### Calculated substitution energy, distance to the site's neighbours and density of states near the Fermi level of nitrogen-doped crystals

This table holds 10 nitrogen-doped crystals. For each one it gives the substitution energy, distance to the site's neighbours and density of states near the Fermi level, as calculated with PBE in the unnamed code.

| crystal | crystal structure | defect | substitution energy (eV) | mean distance to neighbours (Å) | DOS within 0.4 eV of the Fermi level (states/eV per atom) |
|---|---|---|---|---|---|
| Hf2W2C3 | R-3m | N-doped, cell of 28 atoms | −0.6 | 2.2344 | 0.440 |
| TiNbInC | P-6m2 | N-doped, cell of 32 atoms | −1.1 | 2.1545 | 0.410 |
| HfTa3C4 | R-3m | N-doped, +3% biaxial strain in the (111) plane, cell of 32 atoms | −1.0 | 2.3436 | 0.323 |
| NbSiC2 | P3m1 | N-doped, cell of 32 atoms | −1.2 | 1.9412 | 0.317 |
| VSi3C4 | P3m1 | N-doped, cell of 32 atoms | −1.2 | 1.9341 | 0.265 |
| LiInO | P4/mmm | N-doped, cell of 24 atoms | 4.3 | 2.2126 | 0.226 |
| Ta3AlC2 | P6_3/mmc | N-doped, cell of 48 atoms | −0.3 | 2.2203 | 0.215 |
| ZnSiCS | R3m | N-doped, cell of 28 atoms | −1.9 | 1.6609 | 0.189 |
| Si2GeSnC2 | P3m1 | N-doped, cell of 36 atoms | −0.1 | 1.8259 | 0.187 |
| SnC | P3m1 | N-doped, cell of 24 atoms | 0.0 | 1.5299 | 0.151 |

Crystals with a larger distance to the site's neighbours mostly have a higher density of states near the Fermi level as well. There are exceptions. Among the departures from this tendency is N-doped Ta3AlC2. Its distance to the site's neighbours of 2.2203 Å exceeds the 1.9412 Å of N-doped NbSiC2, whereas its density of states near the Fermi level (0.215 states/eV per atom) is lower than the 0.317 states/eV per atom found for N-doped NbSiC2. The distance to the site's neighbours is largest for N-doped HfTa3C4 (2.3436 Å) and smallest for N-doped SnC (1.5299 Å). These are neutral defects. The energies are given for atoms exchanged with the pure elements.